## Results for films with (101) faces: mean nearest-neighbour distance and surface energy

Calculations with MACE-MPA-0 in MACE provide the mean nearest-neighbour distance and surface energy of 12 films with (101) faces, which are set out in the table below.

| crystal | crystal structure | film | mean nearest-neighbour distance (Å) | surface energy (J/m²) |
|---|---|---|---|---|
| PdPb2(101) | I4/mcm | 4.5 Å | 2.827 | 0.488 |
| PtRh(101) | P4/mmm | 15.8 Å | 2.747 | 1.788 |
| Co2B(101) | I4/mcm | 4.8 Å | 2.077 | 2.712 |
| ZrGeSb(101) | P4/nmm | 3.5 Å | 2.816 | 1.026 |
| Fe2B(101) | I4/mcm | 6.4 Å | 2.093 | 2.754 |
| TiSb2(101) | I4/mcm | 6.5 Å | 2.782 | 0.766 |
| Ni2Pd(101) | I4/mmm | 7.7 Å | 2.459 | 2.022 |
| Ni2B(101) | I4/mcm | 8.1 Å | 2.049 | 2.846 |
| HfO2(101) | P4_2/nmc | 11.7 Å | 2.074 | 1.006 |
| SrCo2P2(101) | I4/mmm | 7.1 Å | 2.362 | 1.212 |
| SrFe2As2(101) | I4/mmm | 3.8 Å | 2.538 | 1.092 |
| Al2Cu(101) | I4/mcm | 5.6 Å | 2.496 | 1.035 |

As a rough tendency, rather than a strict rule, the mean nearest-neighbour distance is smaller for those crystals whose surface energy is higher. An exception can be seen in PtRh(101) compared with HfO2(101), since PtRh(101) has a higher surface energy (1.788 J/m² as opposed to 1.006 J/m²) but a larger mean nearest-neighbour distance (2.747 Å as opposed to 2.074 Å). ZrGeSb(101) and HfO2(101) have nearly the same surface energy, 1.026 J/m² and 1.006 J/m², yet their values of mean nearest-neighbour distance differ clearly, at 2.816 Å and 2.074 Å.